This table reports calculated Debye temperature, longitudinal speed of sound and Young's modulus for 14 crystals that contain germanium. All values come from GFN1-xTB calculations performed in tblite.

| crystal | structure | elastic Debye temperature (K) | longitudinal speed of sound (km/s) | Young's modulus (GPa) |
|---|---|---|---|---|
| Ge11Pb | P3m1 | 243.2 | 4.2 | 66.6 |
| Si2Ge3Sn3 | Fmm2 | 253.5 | 4.6 | 67.5 |
| SiGe3Sn2 | Cm | 250.8 | 4.5 | 67.5 |
| Si2Ge3C | P3m1 | 315.5 | 5.6 | 70.7 |
| Ge4Sn | R3m | 255.2 | 4.4 | 71.1 |
| SiGe3Sn2 | Cmc2_1 | 258.2 | 4.6 | 71.8 |
| Si2Ge4SnPb | Cm | 259.2 | 4.4 | 74.7 |
| Si5GeSn2 | Amm2 | 325.1 | 5.6 | 81.1 |
| Si5Ge8Sn3 | Cm | 305.4 | 5.1 | 84.5 |
| Si6Ge5Sn | Cm | 351.2 | 5.7 | 91.0 |
| SiGe3 | Cm | 338.5 | 5.3 | 94.9 |
| Si5Ge4PbC2 | Cm | 380.7 | 5.6 | 114.9 |
| SiGe3C4 | P-43m | 688.6 | 8.1 | 284.7 |
| Si4GePbN8 | F-43m | 724.5 | 7.9 | 324.6 |

- On the whole, a higher longitudinal speed of sound is accompanied by a higher Debye temperature.
- An exception is Si2Ge3Sn3. Its longitudinal speed of sound (4.6 km/s) is higher than that of Si2Ge4SnPb (4.4 km/s), yet its Debye temperature, 253.5 K, is lower than the 259.2 K of Si2Ge4SnPb.
- The highest longitudinal speed of sound in the table belongs to SiGe3C4, with 8.1 km/s. At the other end of the range lies Ge11Pb, with 4.2 km/s.